The table below lists effective electron mass and minimum direct gap for 10 crystals of space group R-3m that contain nitrogen, all calculated with PBEsol in CP2K.

```
crystal    electron mass (mₑ)  minimum direct gap (eV)
GaInN2                  0.337                    0.423
Ge3Sn3N8                0.125                    0.518
ScGaIn2N4               0.277                    1.227
RbTaN2                  0.430                    1.731
ScAlIn2N4               0.467                    1.740
HfSi5N8                 0.434                    1.815
NaTaN2                  0.631                    2.050
ScGaN2                  0.495                    2.822
LiN3                    1.628                    4.102
KN3                     1.084                    4.518
```

If you compare crystals two at a time, the one with the larger effective electron mass mostly also has the larger minimum direct gap. Look at GaInN2 and Ge3Sn3N8 to see that the rule is not strict: GaInN2 has a larger effective electron mass (0.337 mₑ against 0.125 mₑ), but a smaller minimum direct gap (0.423 eV against 0.518 eV). For the effective electron mass, the extremes are LiN3 (1.628 mₑ) and Ge3Sn3N8 (0.125 mₑ).